The table below lists the maximum shift of a host atom and maximum gap near the Fermi level of 9 point defects in crystals that contain gallium, all calculated with PBEsol in the unnamed code.

```
crystal     crystal structure                                                                        defect  max. shift of a host atom (Å)  max. gap near the Fermi level (eV)
Ga3In2P3S3               Pmm2                                              S interstitial, cell of 34 atoms                          1.375                                 1.2
AlGaO3                    R32                                           Al-on-Ga antisite, cell of 40 atoms                          0.064                                 4.1
GaP                  wurtzite                                             Ga interstitial, cell of 37 atoms                          0.143                                 1.1
Sc3Ga2InN6                 Cm                             Sc-on-Ga antisite (site 1 of 2), cell of 24 atoms                          0.087                                 1.1
GaInP2                   P3m1                                            P-on-In antisite, cell of 36 atoms                          0.237                                 0.2
Al4GaSbAs4                R3m                             Ga-on-As antisite (site 3 of 4), cell of 40 atoms                          0.080                                 0.2
ScGaIn2O6                  R3                                             Ga interstitial, cell of 41 atoms                          0.472                                 1.5
GaInCu2O4                Pmma                                             Li interstitial, cell of 33 atoms                          0.505                                 0.3
Ga2AsP                     Cm  H interstitial, −0.75% biaxial strain in the (11-20) plane, cell of 37 atoms                          0.472                                 0.8
```

In this set, the maximum shift of a host atom does not follow the maximum gap near the Fermi level in any obvious way. Split the table in two. The 3 crystals that contain oxygen average 2.0 eV in maximum gap near the Fermi level, the others 0.8 eV.